Point defects in crystals that contain fluorine and their gap between filled and empty levels and maximum atomic spin moment

Below, the table shows the gap between filled and empty levels and maximum atomic spin moment of 8 point defects in crystals that contain fluorine, as we calculate them with r2SCAN in GPAW 26.7.0. We first relax all structures with PBEsol and then carry out the calculations on them.

```
crystal  crystal structure                                                                         defect  gap between filled and empty levels (eV)  max. spin moment of an atom (μB)
BaF2              fluorite                                              Li interstitial, cell of 25 atoms                                      0.65                               0.0
LiNbF6                 R-3      Cu interstitial, −2% biaxial strain in the (0001) plane, cell of 33 atoms                                      0.02                               0.2
AlTlF4              I4/mcm                                                   Tl vacancy, cell of 23 atoms                                      0.00                               0.2
LiF              rock salt                                                     Cd-doped, cell of 32 atoms                                      0.30                               0.3
NaF              rock salt                                               H interstitial, cell of 33 atoms                                      3.52                               0.3
CdSnF6                 R-3  Cd-on-Sn antisite, +1.2% biaxial strain in the (0001) plane, cell of 32 atoms                                      0.30                               0.3
Mg3FeF8               Cmmm                                      F vacancy (site 3 of 3), cell of 23 atoms                                      0.08                               3.6
FeOF                Pmn2_1                                                    F vacancy, cell of 23 atoms                                      0.02                               3.9
```

In this table, the maximum atomic spin moment and the gap between filled and empty levels show no clear relation. The largest gap between filled and empty levels we find is that of the H interstitial in NaF, 3.52 eV, and the smallest gap between filled and empty levels is that of the Tl vacancy in AlTlF4, 0.00 eV.